**Computed surface energy and minimum direct gap for films that contain lithium**

For 8 films that contain lithium, the surface energy and minimum direct gap were calculated with PBEsol in GPAW 26.7.0. The values are collected in the following table.

| crystal | crystal structure | film | surface energy (J/m²) | minimum direct gap (eV) |
|---|---|---|---|---|
| LiBiTeSe(100) | Pmn2_1 | 4.4 Å | 0.2 | 1.222 |
| LiC(010) | Immm | 16.9 Å | 0.9 | 2.684 |
| LiH(110) | rock salt | 9.8 Å | 0.8 | 2.695 |
| LiGaS2(10-10) | P-3m1 | 18.3 Å | 0.5 | 1.444 |
| CaLi4MgSi2(11-20) | R3m | 11.2 Å | 0.8 | 0.208 |
| NaLiY2Se4(010) | C2/m | 4.1 Å | 0.6 | 2.754 |
| Li3Bi(0001) | P6_3/mmc | 12.7 Å | 0.4 | 0.942 |
| Li3Sb(110) | Fm-3m | 6.9 Å | 0.7 | 0.620 |

The surface energy ranges from 0.2 J/m² for LiBiTeSe(100) to 0.9 J/m² for LiC(010). The surface energy and the minimum direct gap show no clear relation in this table.